**Ionisation energy, minimum direct gap and surface energy of films with (100) faces from calculation**

In the following table you will find 17 films with (100) faces together with their ionisation energy, minimum direct gap and surface energy. All of these numbers were calculated with PBEsol in GPAW 26.7.0.

<table>
<tr><th>crystal</th><th>crystal structure</th><th>film</th><th>ionisation energy (eV)</th><th>minimum direct gap (eV)</th><th>surface energy (J/m²)</th></tr>
<tr><td>Mg4ZnO5(100)</td><td>C2/m</td><td>17.2 Å</td><td>4.32</td><td>0.271</td><td>3.1</td></tr>
<tr><td>Te8Se(100)</td><td>C2</td><td>14.8 Å</td><td>4.73</td><td>0.505</td><td>0.2</td></tr>
<tr><td>Cd2TeSe(100)</td><td>P4/nmm</td><td>4.2 Å</td><td>4.65</td><td>0.509</td><td>0.3</td></tr>
<tr><td>ZnO(100)</td><td>P4_2/mnm</td><td>11.0 Å</td><td>5.73</td><td>0.960</td><td>0.7</td></tr>
<tr><td>Al3Sb2P(100)</td><td>Imm2</td><td>8.4 Å</td><td>5.18</td><td>1.083</td><td>0.7</td></tr>
<tr><td>NaLiAl2Se4(100)</td><td>C222_1</td><td>9.1 Å</td><td>4.85</td><td>1.240</td><td>0.9</td></tr>
<tr><td>SnO2(100)</td><td>I4/m</td><td>10.7 Å</td><td>7.26</td><td>1.266</td><td>0.9</td></tr>
<tr><td>LiBeAs(100)</td><td>P4/nmm</td><td>7.5 Å</td><td>4.09</td><td>1.497</td><td>0.7</td></tr>
<tr><td>Al2BSbAs2(100)</td><td>Imm2</td><td>3.9 Å</td><td>5.42</td><td>1.616</td><td>0.7</td></tr>
<tr><td>CsTlP2S6(100)</td><td>Imm2</td><td>10.6 Å</td><td>5.74</td><td>1.638</td><td>0.1</td></tr>
<tr><td>Ag3PS4(100)</td><td>Pmn2_1</td><td>11.3 Å</td><td>5.60</td><td>1.726</td><td>0.3</td></tr>
<tr><td>HfTiO4(100)</td><td>C2/m</td><td>15.0 Å</td><td>6.05</td><td>2.151</td><td>1.3</td></tr>
<tr><td>RbLiSe(100)</td><td>P4/nmm</td><td>16.0 Å</td><td>3.98</td><td>2.184</td><td>0.4</td></tr>
<tr><td>ZrHfO4(100)</td><td>Pmmn</td><td>5.4 Å</td><td>4.69</td><td>2.524</td><td>1.8</td></tr>
<tr><td>Sr2MgWO6(100)</td><td>I4/m</td><td>5.6 Å</td><td>4.94</td><td>2.736</td><td>1.1</td></tr>
<tr><td>KC(100)</td><td>Immm</td><td>9.3 Å</td><td>3.79</td><td>3.084</td><td>0.3</td></tr>
<tr><td>MgCdF4(100)</td><td>Cmmm</td><td>10.4 Å</td><td>8.09</td><td>3.174</td><td>0.6</td></tr>
</table>

In this table I see no clear relation between the minimum direct gap and the ionisation energy.